### Table of band gap and effective electron mass for crystals that contain indium

For 8 crystals that contain indium, we calculated the band gap and effective electron mass with LDA, using CP2K 2026.2. The results are collected in the table below. Before the calculations reported here, each structure was relaxed with PBEsol.

<table>
<tr><th>crystal</th><th>band gap (eV)</th><th>electron mass (mₑ)</th></tr>
<tr><td>ScGa2In3N6 (Cm)</td><td>0.8</td><td>0.1</td></tr>
<tr><td>AlGa3In2N6 (Cm)</td><td>1.1</td><td>0.1</td></tr>
<tr><td>AlGa2InO6 (Cm)</td><td>2.2</td><td>0.3</td></tr>
<tr><td>Y6AlInN8 (P-42m)</td><td>0.6</td><td>0.3</td></tr>
<tr><td>Y2GaInO6 (P-6m2)</td><td>2.3</td><td>0.4</td></tr>
<tr><td>GaInCu2O4 (P-3m1)</td><td>0.3</td><td>0.5</td></tr>
<tr><td>Sc2AlInSe6 (R3)</td><td>0.6</td><td>0.5</td></tr>
<tr><td>Sc2InN3 (Cmcm)</td><td>1.2</td><td>0.5</td></tr>
</table>

The band gap is largest for Y2GaInO6 (2.3 eV) and smallest for GaInCu2O4 (0.3 eV). Comparing the band gap with the effective electron mass, no clear trend emerges across these crystals. The calculations do not establish that every crystal in this set can be made. Some exist only on paper.